Table of bulk modulus, elastic constant C44 and density for crystals of space group R3m

The bulk modulus, elastic constant C44 and density shown here for 9 crystals of space group R3m are calculated values. CP2K 2026.2 was used, with PBE as the method.

| crystal | bulk modulus (GPa) | C44 (GPa) | density (g/cm³) |
|---|---|---|---|
| LiCuHBr | 28.1 | 6.50 | 3.640 |
| SnPb3 | 27.6 | 10.15 | 7.263 |
| Bi5Sb3 | 30.2 | 13.28 | 8.184 |
| ZnCdSe2 | 49.4 | 16.96 | 5.192 |
| CdPbTeSe | 44.2 | 21.10 | 7.380 |
| GaAlSb2 | 46.2 | 26.30 | 4.664 |
| Al2AsP | 73.9 | 39.25 | 2.983 |
| InBP2 | 79.2 | 44.45 | 4.178 |
| ZnSiN2 | 166.2 | 78.74 | 4.650 |

When the crystals are compared by elastic constant C44, those with the higher values are mostly found to have a higher bulk modulus too. This does not hold for every pair. SnPb3 has a higher elastic constant C44 than LiCuHBr (10.15 GPa against 6.50 GPa), but a lower bulk modulus (27.6 GPa against 28.1 GPa). The elastic constant C44 of ZnSiN2, 78.74 GPa, is the highest value in the table. At the other end, 6.50 GPa is obtained for LiCuHBr.